# A table of Poisson's ratio, shear modulus and longitudinal speed of sound for crystals that contain calcium

This table gathers calculated values of Poisson's ratio, shear modulus and longitudinal speed of sound for 11 crystals that contain calcium. The calculations used PBEsol and were run in the unnamed code.

| crystal | Poisson's ratio | shear modulus (GPa) | longitudinal speed of sound (km/s) |
|---|---|---|---|
| SrCaHf2O6 (Fm-3m) | 0.26 | 99.15 | 6.6 |
| Ca3SnSe4 (Pmmm) | 0.25 | 31.25 | 4.6 |
| CaRh2O6 (P-31m) | 0.32 | 42.33 | 5.6 |
| CaCu2Sn2 (C2/m) | 0.31 | 31.20 | 4.1 |
| BaCaLi2Bi2 (P-3m1) | 0.18 | 26.37 | 3.4 |
| Ca2Cr2O5 (P4/mmm) | 0.32 | 55.15 | 7.0 |
| Ca6SiGeO2 (P4/mmm) | 0.17 | 53.79 | 6.7 |
| Ca3VS4 (Pm-3m) | 0.22 | 46.03 | 6.5 |
| SrCaRu2O6 (P4/mmm) | 0.33 | 72.14 | 6.9 |
| Ca2Ir2O5 (Pbam) | 0.34 | 65.68 | 5.5 |
| CaWO4 (I4_1/a) | 0.32 | 32.36 | 4.5 |

Crystals with a higher longitudinal speed of sound tend to have a higher shear modulus as well. Compare Ca2Cr2O5 and SrCaHf2O6: the longitudinal speed of sound is higher for Ca2Cr2O5 (7.0 km/s against 6.6 km/s), while the shear modulus of Ca2Cr2O5 is lower (55.15 GPa against 99.15 GPa). Likewise, Ca6SiGeO2 combines a higher longitudinal speed of sound than Ca2Ir2O5 (6.7 km/s compared with 5.5 km/s) with a shear modulus that is lower (53.79 GPa compared with 65.68 GPa). SrCaHf2O6 shows the highest shear modulus in the table, at 99.15 GPa, while BaCaLi2Bi2 shows the lowest, at 26.37 GPa. The mean shear modulus comes to 60.09 GPa across the 7 crystals that contain oxygen, and to 33.71 GPa across the others. The longitudinal speed of sound hardly separates SrCaHf2O6 (6.6 km/s) from Ca6SiGeO2 (6.7 km/s), whereas the shear modulus does (99.15 GPa versus 53.79 GPa).